For 19 point defects in crystals that contain bismuth, the change in volume per atom and distance to the site's neighbours were calculated in UPET 0.3.1 at the PET-OMat-S level and are listed below.

| crystal | crystal structure | defect | change in volume (%) | mean distance to neighbours (Å) |
|---|---|---|---|---|
| Ba2TaBiO6 | R-3 | Si-doped, cell of 40 atoms | −0.34 | 2.27 |
| NbBiO4 | P2/c | Zr-doped, cell of 24 atoms | 1.52 | 2.13 |
| NiAuSn6Bi2 | C2 | 5.56% In | −0.24 | 3.10 |
| LaFeBi2O6 | R3 | Pb-doped, cell of 40 atoms | 0.17 | 2.47 |
| AlGa3Bi2As2 | Pm | 16.7% Si | 0.25 | 2.63 |
| Cu3Sn2Bi | P-3m1 | 8.33% As | −0.81 | 2.63 |
| CdBiS2Br | C2/m | As-doped, cell of 30 atoms | 1.12 | 2.72 |
| ScBiTeO2 | I4mm | Cd-doped, cell of 25 atoms | −1.04 | 2.43 |
| LiBiO3 | R3c | W-doped, cell of 40 atoms | −1.13 | 1.97 |
| Li2NbBiO6 | R3 | W-doped, cell of 40 atoms | −0.08 | 1.97 |
| In2Bi3Sb | P-6m2 | Si-doped, cell of 24 atoms | −1.54 | 2.94 |
| FeRuBi2O6 | R3 | Si-doped, cell of 30 atoms | −4.93 | 1.88 |
| Al5BiSb4 | I-4m2 | Sn-doped, cell of 50 atoms | −0.28 | 2.65 |
| HfCoBi | half-Heusler | Fe-doped, cell of 24 atoms | 0.18 | 2.67 |
| Na2AgBi3S6 | C2/m | Zn-doped, cell of 24 atoms | −3.02 | 2.66 |
| LuYBiAs | R3m | 14.3% S | −2.54 | 2.96 |
| ScAl2BiO6 | R3 | Cd-doped, cell of 40 atoms | −0.95 | 2.40 |
| ScBiSO2 | P-6m2 | Cl-doped, cell of 30 atoms | 0.75 | 3.00 |
| LuBi | rock salt | 6.25% Hf | −1.10 | 3.05 |

In this set, knowing the change in volume per atom of a crystal says little about its distance to the site's neighbours. Of all entries, Zr-doped NbBiO4 has the largest change in volume per atom at 1.52 %, while Si-doped FeRuBi2O6 has the smallest at −4.93 %.